Maximum atomic spin moment and gap between filled and empty levels of point defects in crystals that contain zinc from calculation

For 6 point defects in crystals that contain zinc, the maximum atomic spin moment and gap between filled and empty levels given below were calculated with PBE+U using SIESTA. All structures were taken after a relaxation with PBEsol.

| crystal | crystal structure | defect | max. spin moment of an atom (μB) | gap between filled and empty levels (eV) |
|---|---|---|---|---|
| ZnWO4 | F-43m | 12.5% V | 0.26 | 0.000 |
| TiZnO3 | R3c | 25% Al | 0.63 | 0.259 |
| MgZnCdO3 | P3m1 | Cu-doped, cell of 24 atoms | 0.67 | 1.018 |
| Zn3CdO4 | Pm | Cu-doped, cell of 32 atoms | 0.73 | 0.441 |
| Mn2ZnO4 | I4_1/amd | Li interstitial, cell of 29 atoms | 4.12 | 0.000 |
| Mg2Zn3O5 | R3m | 16.7% Mn | 4.64 | 0.000 |

Sorting the crystals by gap between filled and empty levels gives no clear pattern in their maximum atomic spin moment.